# Sheets that contain selenium and their calculated effective hole mass and effective electron mass

The table below lists the effective hole mass and effective electron mass of 13 sheets that contain selenium, all calculated with PBE+D3(BJ) in GPAW.

| crystal | form | hole mass (mₑ) | electron mass (mₑ) |
|---|---|---|---|
| Ga2In4Se5S | 2 layers | 2.55 | 0.17 |
| Y2Bi2Te3Se3 | single layer | 0.46 | 0.17 |
| WMoSe4 | 3 layers | 0.94 | 0.71 |
| Al2TeSe | 3 layers | 2.81 | 0.43 |
| Zr2Se3S | single layer | 0.18 | 0.36 |
| WSe2 | 2 layers | 1.14 | 0.53 |
| GaSe | single layer | 3.02 | 0.16 |
| W2MoSe3S3 | single layer | 0.51 | 0.48 |
| BiSbSe3 | single layer | 0.67 | 0.17 |
| Bi2Se3 | 2 layers | 0.42 | 0.10 |
| In6TeSe4S | single layer | 0.30 | 0.19 |
| As2Se3 | 3 layers | 0.36 | 0.61 |
| In6Te3Se2S | single layer | 0.58 | 0.30 |

At one end of the range sits GaSe, whose effective hole mass is 3.02 mₑ, and at the other end sits Zr2Se3S, with 0.18 mₑ. Across this set, knowing the effective electron mass of a crystal says little about its effective hole mass.